For 11 crystals that contain chlorine, the density and volume per atom were calculated with PBE, using VASP. The results are collected in the following table. The mean atomic mass was derived from the formula of each crystal rather than from the calculations.

```
crystal,structure,density (g/cm³),volume per atom (Å³),mean atomic mass (u)
Na2ClF,R-3m,2.357,17.7,25
NaLiCl2,R-3m,2.099,19.9,25
MgFeCl2,R-3m,3.585,17.5,38
ZnCl4,I-43m,2.451,28.1,41
GeCl3,ReO3 type,2.508,29.6,45
SrCl2,fluorite,3.006,29.2,53
Ge3Cl,P6_3/mmc,4.287,24.5,63
AuRuCl4,P-43m,4.246,28.7,73
AuBCl,P-6m2,7.236,18.6,81
WTe3Cl2,P-6m2,5.894,29.9,106
Tl3ICl2,P3m1,5.938,37.8,135
```

In most cases, a crystal with a higher mean atomic mass than another also had a higher density. One exception was GeCl3: its mean atomic mass was higher than that of MgFeCl2 (45 u against 38 u), yet its density, 2.508 g/cm³, was lower than the 3.585 g/cm³ of MgFeCl2. The lower density of GeCl3 came from the space its atoms occupied. Its volume per atom of 29.6 Å³ exceeded the 17.5 Å³ of MgFeCl2 by enough to outweigh the heavier atoms of GeCl3, as density is the mean atomic mass divided by that volume. The values of the density spanned the range between NaLiCl2, with 2.099 g/cm³, and AuBCl, with 7.236 g/cm³.